# Point defects in crystals that contain nitrogen compared by outward shift of the neighbours, maximum shift of a host atom and defect formation energy

The table below lists the calculated outward shift of the neighbours, maximum shift of a host atom and defect formation energy of 8 point defects in crystals that contain nitrogen. All values were obtained with PBEsol in VASP.

| crystal | crystal structure | defect | mean outward shift of neighbours (Å) | max. shift of a host atom (Å) | defect formation energy (eV) |
|---|---|---|---|---|---|
| Zr2Hf3N5 | Immm | N vacancy (site 2 of 3), cell of 29 atoms | 0.042 | 0.05 | 3.542 |
| Y2GaN3 | P3m1 | Y vacancy (site 1 of 4), cell of 35 atoms | 0.427 | 0.99 | 9.919 |
| Sc3AlN4 | P4/mmm | Sc vacancy (site 2 of 2), cell of 31 atoms | 0.123 | 0.18 | 9.209 |
| Hf2CN | R-3m | N-on-C antisite, cell of 28 atoms | 0.013 | 0.01 | -1.881 |
| ScInN2 | Pmm2 | Sc vacancy (site 1 of 3), cell of 23 atoms | 0.162 | 0.17 | 9.139 |
| ScAlN2 | C2/m | N vacancy (next to 4 Al and 2 Sc), cell of 31 atoms | 0.062 | 0.10 | 3.582 |
| Mg2AlIN2 | I-4m2 | Mg-on-Al antisite, cell of 30 atoms | 0.177 | 0.18 | 0.909 |
| Ga8As7N | R3 | N-on-As antisite (site 2 of 3), cell of 32 atoms | -0.385 | 0.45 | -0.065 |

Broadly speaking, outward shift of the neighbours and defect formation energy increase together in this table. One departure from the rule concerns the Mg-on-Al antisite in Mg2AlIN2 and the Sc vacancy in Sc3AlN4. Although the Mg-on-Al antisite in Mg2AlIN2 has the larger outward shift of the neighbours (0.177 Å, compared with 0.123 Å), its defect formation energy of 0.909 eV is lower than the 9.209 eV of the Sc vacancy in Sc3AlN4. All defects are taken to be neutral. Their energies are given for atoms exchanged with the pure elements.